For 10 crystals of space group I-4, the table gives longitudinal speed of sound, elastic constant C44 and mean nearest-neighbour distance as calculated with PBEsol in VASP.

| crystal | longitudinal speed of sound (km/s) | C44 (GPa) | mean nearest-neighbour distance (Å) |
|---|---|---|---|
| GaAgHg2Te4 | 3.069 | 22.2 | 2.700 |
| LiGaHg2Te4 | 2.847 | 16.3 | 2.686 |
| AlGaCdTe4 | 3.132 | 25.0 | 2.660 |
| GaCuHg2Te4 | 3.214 | 26.4 | 2.625 |
| Be2SiSnSb4 | 4.436 | 42.2 | 2.499 |
| In2CdS4 | 3.414 | 24.2 | 2.482 |
| HfSnS4 | 2.181 | 10.8 | 2.391 |
| Be2SiSnAs4 | 5.409 | 59.4 | 2.307 |
| Be2SiSnP4 | 7.032 | 71.4 | 2.215 |
| CuAg2PS4 | 4.384 | 6.0 | 2.209 |

Crystals with a higher elastic constant C44 mostly have a higher longitudinal speed of sound as well. Exceptions exist. For GaAgHg2Te4, the elastic constant C44 is 22.2 GPa and the longitudinal speed of sound 3.069 km/s, for CuAg2PS4 they are 6.0 GPa and 4.384 km/s, so the elastic constant C44 of GaAgHg2Te4 is higher while its longitudinal speed of sound is lower. In the series Be2SiSnP4 71.4 GPa, Be2SiSnAs4 59.4 GPa, Be2SiSnSb4 42.2 GPa, one element moves down its group and the elastic constant C44 falls at each step. Of all entries, Be2SiSnP4 has the highest elastic constant C44 (71.4 GPa) and CuAg2PS4 the lowest (6.0 GPa).